### Elastic constant C44, elastic constant C12 and elastic constant C11 across crystals that contain yttrium

The numbers below are calculated, not measured. They give elastic constant C44, elastic constant C12 and elastic constant C11 for 9 crystals that contain yttrium, from SevenNet-0 runs in SevenNet 0.13.0.

| crystal | C44 (GPa) | C12 (GPa) | C11 (GPa) |
|---|---|---|---|
| LaYTi2S6 (Fm-3m) | 15 | 64.0 | 191.62 |
| Y2Si2O7 (Fd-3m) | 100 | 133.4 | 362.08 |
| YScGa2O6 (P-3m1) | 99 | 125.5 | 244.07 |
| YTaSi2O8 (I-4m2) | 75 | 61.0 | 362.95 |
| YCo4Ni (P-6m2) | 55 | 116.8 | 198.87 |
| YIn3 (Cu3Au type) | 15 | 46.9 | 63.28 |
| Y3AlO6 (R3) | 68 | 134.1 | 268.76 |
| YP (rock salt) | 34 | 43.0 | 178.98 |
| YPb3 (Cu3Au type) | 11 | 46.7 | 55.29 |

- The elastic constant C44 ranges from 11 GPa for YPb3 to 100 GPa for Y2Si2O7.
- Elastic constant C11 and elastic constant C44 tend to go together. Where the elastic constant C11 is higher, the elastic constant C44 is usually higher too.
- Compare LaYTi2S6 with YP. LaYTi2S6 has a higher elastic constant C11 (191.62 GPa against 178.98 GPa). Its elastic constant C44, though, is lower: 15 GPa against 34 GPa.
- I split the table. The 4 crystals that contain oxygen average 86 GPa in elastic constant C44. The remaining ones average 26 GPa.